## Density and volume per atom in crystals of space group R3m

Values of density and volume per atom are given for 12 crystals of space group R3m. All were obtained from rVV10 calculations performed with VASP 6.6.1.

```json
[
  {"crystal": "HfVN2", "density (g/cm³)": 8.10, "volume per atom (Å³)": 13.19},
  {"crystal": "SiPbBi2", "density (g/cm³)": 7.73, "volume per atom (Å³)": 35.08},
  {"crystal": "SnBiSbSe4", "density (g/cm³)": 6.25, "volume per atom (Å³)": 29.05},
  {"crystal": "GeSb2Te2Se2", "density (g/cm³)": 5.74, "volume per atom (Å³)": 30.14},
  {"crystal": "InSbSe3", "density (g/cm³)": 5.72, "volume per atom (Å³)": 27.49},
  {"crystal": "ZrGeSnC", "density (g/cm³)": 5.54, "volume per atom (Å³)": 22.09},
  {"crystal": "SiPbAs2", "density (g/cm³)": 5.35, "volume per atom (Å³)": 29.89},
  {"crystal": "GeSb2Te2S2", "density (g/cm³)": 5.31, "volume per atom (Å³)": 28.38},
  {"crystal": "InSe", "density (g/cm³)": 5.23, "volume per atom (Å³)": 30.79},
  {"crystal": "GaSe", "density (g/cm³)": 4.80, "volume per atom (Å³)": 25.72},
  {"crystal": "ZnS", "density (g/cm³)": 3.98, "volume per atom (Å³)": 20.34},
  {"crystal": "ZnAl2P2I2", "density (g/cm³)": 3.74, "volume per atom (Å³)": 27.59}
]
```

The values show no systematic dependence of the volume per atom on the density. The relation used is density = 1.6605 × (mean atomic mass / volume per atom), where the mass is in u, the volume in Å³ and the density in g/cm³. Of the crystals listed, HfVN2 has the highest density (8.10 g/cm³) and ZnAl2P2I2 the lowest (3.74 g/cm³).